This table collects calculated shear modulus, bulk modulus and formation energy for 16 crystals that contain oxygen, obtained with MACE-MPA-0 in MACE.

| crystal | shear modulus (GPa) | bulk modulus (GPa) | formation energy (eV/atom) |
|---|---|---|---|
| AlGa2In3Cu6O12 (P-31m) | 44 | 129.10 | -1.434 |
| Y2Si2O7 (P2_1/c) | 60 | 125.99 | -3.393 |
| IrRu3O8 (Immm) | 79 | 240.84 | -1.116 |
| CuSnO3 (R3c) | 38 | 167.20 | -1.258 |
| CaSeO4 (Cmcm) | 26 | 57.35 | -1.818 |
| ZrSiGePbO8 (P2) | 72 | 175.23 | -2.099 |
| TiIrO4 (Pmmm) | 64 | 212.65 | -1.982 |
| Mg3GeO4 (Cmmm) | 63 | 142.99 | -2.223 |
| GaInO3 (R32) | 72 | 173.34 | -1.818 |
| HfCdSi2O7 (C2) | 56 | 143.20 | -2.881 |
| Nb4As2O (P-6m2) | 25 | 133.18 | -0.568 |
| AlGaCu2O4 (P-31m) | 62 | 147.79 | -1.827 |
| ScAl2InO6 (R32) | 92 | 189.93 | -2.844 |
| IrSnO4 (Cmmm) | 83 | 194.26 | -1.292 |
| BaSrCu2O4 (Amm2) | 35 | 85.32 | -1.796 |
| Mg4SiSnO8 (P2/m) | 89 | 143.50 | -2.561 |

Most crystals with a higher bulk modulus also show a higher shear modulus, although the pattern is not strict. Against this tendency, TiIrO4 combines a higher bulk modulus than Mg4SiSnO8 (212.65 GPa against 143.50 GPa) with a shear modulus that is lower (64 GPa against 89 GPa).